### Worked example with crystals that contain calcium: mean nearest-neighbour distance and density of states near the Fermi level

Here we look at 11 crystals that contain calcium. For each one, the table gives the mean nearest-neighbour distance and density of states near the Fermi level as calculated with LDA using CP2K.

| crystal | structure | mean nearest-neighbour distance (Å) | DOS within 0.2 eV of the Fermi level (states/eV per atom) |
|---|---|---|---|
| CaMnPb | P4/nmm | 2.91 | 0.846 |
| CaCo2P2 | I4/mmm | 2.34 | 0.564 |
| CaGa5 | P-6m2 | 2.76 | 0.543 |
| CaSn | Cmcm | 3.02 | 0.518 |
| Ca6SnBiN2 | Fm-3m | 2.60 | 0.440 |
| Ca6PbBiN2 | Fm-3m | 2.60 | 0.432 |
| Ca2CdSb | Amm2 | 3.05 | 0.287 |
| Ca2CuCl2O2 | I4/mmm | 2.29 | 0.122 |
| CaGe2 | P6_3mc | 2.65 | 0.114 |
| CaZn2BiAs | P3m1 | 2.65 | 0.069 |
| CaCd2BiAs | P3m1 | 2.83 | 0.044 |

The highest density of states near the Fermi level belongs to CaMnPb, at 0.846 states/eV per atom. At the other end sits CaCd2BiAs, whose density of states near the Fermi level of 0.044 states/eV per atom is the lowest in the table. It is worth checking whether mean nearest-neighbour distance and density of states near the Fermi level are related. For these crystals, no clear link can be seen.